Calculated net spin moment per atom and formation energy of crystals of three elements

Listed below are the net spin moment per atom and formation energy of 8 crystals of three elements. All values were obtained from r2SCAN calculations in VASP 6.6.1.

```
crystal	structure	net moment per atom (μB)	formation energy (eV/atom)
MnFeBi	P-62m	2.2	0.456
FeSnPb	Ima2	0.9	0.229
FeCo3Ni	R3m	1.8	-0.006
Mn3GaCo4	I4/mmm	1.5	-0.182
Rb2Co3S4	Fmmm	0.3	-0.836
KFeBr4	P4/mmm	0.0	-1.110
MgNi2O4	spinel	0.3	-1.633
Sc2NiO4	I4/mmm	0.3	-2.632
```

A higher formation energy is mostly accompanied by a larger net spin moment per atom in this table. Compared with Sc2NiO4, KFeBr4 has a higher formation energy (-1.110 eV/atom against -2.632 eV/atom) and nevertheless a smaller net spin moment per atom (0.0 μB against 0.3 μB).